**Calculated ionisation energy, electron affinity and band gap of films with (10-10) faces**

Listed below are the ionisation energy, electron affinity and band gap of 9 films with (10-10) faces. The numbers come from calculations with PBE+D3(BJ) as the method and GPAW as the code. Lattice and atomic positions were taken from an earlier relaxation carried out with PBEsol.

| crystal | crystal structure | film | ionisation energy (eV) | electron affinity (eV) | band gap (eV) |
|---|---|---|---|---|---|
| LiGaS2(10-10) | P-3m1 | 9.2 Å | 6.23 | 4.6 | 1.63 |
| BP(10-10) | wurtzite | 11.0 Å | 5.00 | 4.5 | 0.53 |
| Cd4TeSe3(10-10) | – | 15 Å, Te at the surface | 5.03 | 4.3 | 0.69 |
| CdTe(10-10) | wurtzite | 15.9 Å | 5.23 | 4.0 | 1.18 |
| GaSb(10-10) | wurtzite | 7.5 Å | 4.52 | 4.0 | 0.53 |
| ZnS(10-10) | wurtzite | 6.6 Å | 5.95 | 3.5 | 2.43 |
| MgSe(10-10) | wurtzite | 7.3 Å | 6.29 | 3.5 | 2.80 |
| KMgSb(10-10) | P6_3mc | 4.2 Å | 3.47 | 2.6 | 0.87 |
| MgO(10-10) | – | 14 Å, Mg at the surface | 5.42 | 2.5 | 2.94 |

Splitting the table into the 3 crystals that contain magnesium and the rest gives mean band gap values of 2.20 eV and 1.17 eV. Crystals with a larger band gap tend to have a higher ionisation energy as well.

Compare KMgSb(10-10) with BP(10-10): although KMgSb(10-10) has the larger band gap, 0.87 eV as opposed to 0.53 eV, its ionisation energy (3.47 eV) is lower than that of BP(10-10) (5.00 eV). Likewise, the band gap of MgO(10-10) is larger than that of LiGaS2(10-10), with 2.94 eV against 1.63 eV, while the ionisation energy of MgO(10-10) is lower, at 5.42 eV against 6.23 eV.